Below are the density, formation energy, band gap and volume per atom of 8 crystals of space group Immm that contain nitrogen. They were calculated with the unnamed plane-wave code, using r2SCAN.

| crystal | density (g/cm³) | formation energy (eV/atom) | band gap (eV) | volume per atom (Å³) |
|---|---|---|---|---|
| YAl2N3 | 4.818 | −1.33 | 1.78 | 10.62 |
| Sc2InN3 | 5.786 | −1.40 | 1.55 | 11.80 |
| TaAl2N3O | 5.782 | −0.58 | 0.00 | 12.02 |
| Y3Al2N5 | 5.214 | −1.40 | 1.02 | 12.44 |
| Y2Sc3N5 | 5.000 | −2.05 | 0.42 | 12.71 |
| Lu2YN3 | 9.680 | −2.04 | 0.34 | 13.75 |
| Th2FeN3 | 11.064 | −1.39 | 0.00 | 14.06 |
| Th2ZnN3 | 10.600 | −1.38 | 0.00 | 14.92 |

Crystals with a higher density mostly had a larger volume per atom as well. Sc2InN3 was an exception when compared with Y2Sc3N5. Its density was higher, 5.786 g/cm³ against 5.000 g/cm³, and yet its volume per atom was smaller, 11.80 Å³ against 12.71 Å³. Density equals the mean atomic mass over the volume per atom. For masses in u and volumes in Å³, a factor of 1.6605 converted the result to g/cm³. The calculated density was highest for Th2FeN3 (11.064 g/cm³) and lowest for YAl2N3 (4.818 g/cm³).